**Results for crystals of space group C2 that contain selenium: Debye temperature, Young's modulus and mean nearest-neighbour distance**

Calculated values of Debye temperature, Young's modulus and mean nearest-neighbour distance follow for 17 crystals of space group C2 that contain selenium. Method: PET-OMAD-S. Program: UPET. Unlike the other columns, mean atomic mass follows from the formula alone.

```
crystal        elastic Debye temperature (K)  Young's modulus (GPa)  mean nearest-neighbour distance (Å)  mean atomic mass (u)
Li2In4Bi2SeS3                            163                     31                                2.541                  88.9
SiGeSe2S2                                215                     32                                2.206                  53.8
Li2Al2Te3Se                              201                     35                                2.523                  66.2
Hg6TeSe3S2                               142                     36                                2.594                 136.0
Li2Al2TeSe3                              236                     41                                2.458                  54.0
AlIn3Hg2Se8                              179                     41                                2.541                 100.3
Al2Ag2Se3S                               211                     42                                2.374                  67.3
Ga4Te3Se3                                197                     43                                2.488                  89.9
Zn2Cd4Te4SeS                             183                     44                                2.604                 100.2
Al3InHg2Se8                              207                     48                                2.456                  87.8
AlAgSiTe2Se2                             215                     48                                2.441                  82.3
ZnHgSiSe2S2                              229                     53                                2.284                  73.7
TeSe5                                    226                     55                                2.485                  87.1
ZnAl4CdSe8                               255                     56                                2.422                  65.5
TeSe                                     215                     57                                2.684                 103.3
In4SeS5                                  253                     63                                2.568                  69.9
Ga4Cu2P2SeS3                             346                     93                                2.305                  53.6
```

Ga4Cu2P2SeS3 has the highest Debye temperature in the table, at 346 K, and Hg6TeSe3S2 the lowest, at 142 K. Crystals with a higher mean atomic mass mostly have a lower Debye temperature. Not every pair follows the tendency. TeSe5 has a higher mean atomic mass than Li2Al2Te3Se (87.1 u and 66.2 u), but its Debye temperature is higher (226 K and 201 K). Likewise for In4SeS5 and SiGeSe2S2. The mean atomic mass of In4SeS5 is higher (69.9 u against 53.8 u), but its Debye temperature is higher (253 K against 215 K). For SiGeSe2S2 and Ga4Cu2P2SeS3 the mean atomic mass is nearly equal, 53.8 u against 53.6 u, whilst the Debye temperature is 215 K against 346 K.